Computed lattice parameter a, c-axis phonon-limited resistivity at 300 K and c-axis Drude plasma energy for a set of crystals of space group P4mm

For 13 crystals of space group P4mm, the lattice parameter a, c-axis phonon-limited resistivity at 300 K and c-axis Drude plasma energy given below were obtained from r2SCAN calculations performed with the unnamed plane-wave code.

```
crystal    a (Å)  c-axis phonon-limited resistivity at 300 K (μΩ cm)  c-axis Drude plasma energy (eV)
ZrTaV2Ge2  3.643                                               55.46                              2.4
HfTaV2Ge2  3.628                                               53.09                              2.4
TiTaV2Ge2  3.573                                               48.22                              2.6
Pt2SiGe    3.495                                               10.08                              4.7
TiMoGe2    3.392                                               58.80                              2.8
TiTaAlW    3.281                                               61.10                              2.8
TiTaAlMo   3.273                                               36.30                              3.2
Al3NiPtRu  3.032                                               14.98                              3.6
TaAl3Rh2   2.986                                               47.31                              2.7
AlCu2Ag    2.983                                                5.86                              8.1
Al3NiIrRu  2.981                                                8.07                              4.0
Al3NiRhRu  2.978                                                8.29                              3.8
Al3NiCuIr  2.948                                               14.80                              3.2
```

The c-axis Drude plasma energy tends to be lower where the c-axis phonon-limited resistivity at 300 K is higher, although the trend is not strict. An exception is TiTaAlW: its c-axis phonon-limited resistivity at 300 K (61.10 μΩ cm) is higher than that of HfTaV2Ge2 (53.09 μΩ cm), yet its c-axis Drude plasma energy (2.8 eV) is higher than that of HfTaV2Ge2 (2.4 eV). The mean c-axis Drude plasma energy is 2.7 eV for the 6 crystals that contain tantalum and 4.3 eV for the rest of the set.